Results for crystals of space group P4/mmm: mean nearest-neighbour distance and density of states near the Fermi level

This page collects calculated mean nearest-neighbour distance and density of states near the Fermi level for 11 crystals of space group P4/mmm. The calculations used HSE06 as implemented in the unnamed plane-wave code.

```
crystal	mean nearest-neighbour distance (Å)	DOS within 0.2 eV of the Fermi level (states/eV per atom)
CdPt	2.848	0.213
InAg2Au	2.924	0.224
ZrHf3N4	2.251	0.262
Ga2PN	2.363	0.306
Al2CuRh3	2.532	0.315
NbAl6Mo	2.688	0.317
Hf3TiN4	2.186	0.319
Ti2AlRu3	2.610	0.362
TiMo7	2.710	0.405
In4CoPd	2.682	0.450
PdPt	2.754	1.141
```

The mean nearest-neighbour distance is largest for InAg2Au and smallest for Hf3TiN4, with values of 2.924 Å and 2.186 Å. We see no clear link between the mean nearest-neighbour distance and the density of states near the Fermi level among these crystals.